Calculated maximum atomic spin moment and maximum gap near the Fermi level of 7 zinc vacancies (r2SCAN, the unnamed code).

| crystal | crystal structure | defect | max. spin moment of an atom (μB) | max. gap near the Fermi level (eV) |
|---|---|---|---|---|
| Mg2Zn3O5 | R3m | Zn vacancy (site 2 of 3), cell of 29 atoms | 0.37 | 1.88 |
| MgZnSn2O6 | R3 | Zn vacancy, cell of 39 atoms | 0.37 | 2.72 |
| ZnGa2O4 | spinel | Zn vacancy, cell of 27 atoms | 0.44 | 2.53 |
| ZnF2 | P4_2/mnm | Zn vacancy, cell of 23 atoms | 0.18 | 4.76 |
| ZnCr2O4 | I4_1/amd | Zn vacancy, cell of 27 atoms | 2.34 | 2.26 |
| MgZnO2 | C2/m | Zn vacancy, cell of 47 atoms | 0.14 | 3.13 |
| ZnGeO3 | R-3 | Zn vacancy, cell of 39 atoms | 0.16 | 3.32 |

Where the maximum gap near the Fermi level is larger, the maximum atomic spin moment is mostly smaller. Compared with the Zn vacancy in MgZnO2, the Zn vacancy in ZnF2 has the larger maximum gap near the Fermi level (4.76 eV against 3.13 eV), yet its maximum atomic spin moment of 0.18 μB is larger than the 0.14 μB of the Zn vacancy in MgZnO2. The maximum atomic spin moment is largest for the Zn vacancy in ZnCr2O4 (2.34 μB) and smallest for the Zn vacancy in MgZnO2 (0.14 μB).